**Crystals that contain sulfur and their density and volume per atom**

Calculations with PBEsol in VASP 6.6.1 provide the density and volume per atom of 14 crystals that contain sulfur, which are given in the table below. The column with the mean atomic mass requires no calculation, since it is determined by the formula alone.

\begin{tabular}{lrrrr}
\hline
crystal & structure & density (g/cm³) & mean atomic mass (u) & volume per atom (Å³) \\
\hline
Mg2ZnHgS4 & Pm & 4.12 & 55.4 & 22.326 \\
AlCd2AgS4 & I-42m & 4.46 & 61.0 & 22.684 \\
KNa3Ag8S6 & Cm & 5.30 & 64.6 & 20.265 \\
ZnCu2SnSe3S & P1 & 5.51 & 72.5 & 21.846 \\
Zn6Te5S & C2 & 5.59 & 88.5 & 26.299 \\
InCuTeS & I2\_12\_12\_1 & 5.62 & 84.5 & 24.950 \\
CdSn2PbS4 & P4/mmm & 6.12 & 85.7 & 23.224 \\
GeSn2Te2S & P3m1 & 6.15 & 99.6 & 26.886 \\
Zn2In2Se3S & P4/mmm & 6.31 & 78.7 & 20.710 \\
ZnIn3Se3S & Pm-3m & 6.33 & 84.9 & 22.262 \\
ZrHf3S8 & Pmmm & 6.34 & 73.6 & 19.277 \\
Rb2Pt3Se2S2 & Cmmm & 6.98 & 108.7 & 25.841 \\
TaTeS & F-43m & 7.95 & 113.5 & 23.719 \\
Ta2SnPbS4 & P-6m2 & 8.13 & 102.0 & 20.828 \\
\hline
\end{tabular}

In general, a higher density goes together with a higher mean atomic mass. Not every pair follows this pattern. For ZrHf3S8 the density is 6.34 g/cm³ and for Zn6Te5S it is 5.59 g/cm³, so ZrHf3S8 has the higher density, yet the mean atomic mass of ZrHf3S8, 73.6 u, is lower than the 88.5 u of Zn6Te5S. The lower density of Zn6Te5S despite its heavier atoms is explained by its larger volume per atom, 26.299 Å³ compared with 19.277 Å³ for ZrHf3S8. Of the crystals listed, Ta2SnPbS4 has the highest density, 8.13 g/cm³, and Mg2ZnHgS4 the lowest, 4.12 g/cm³.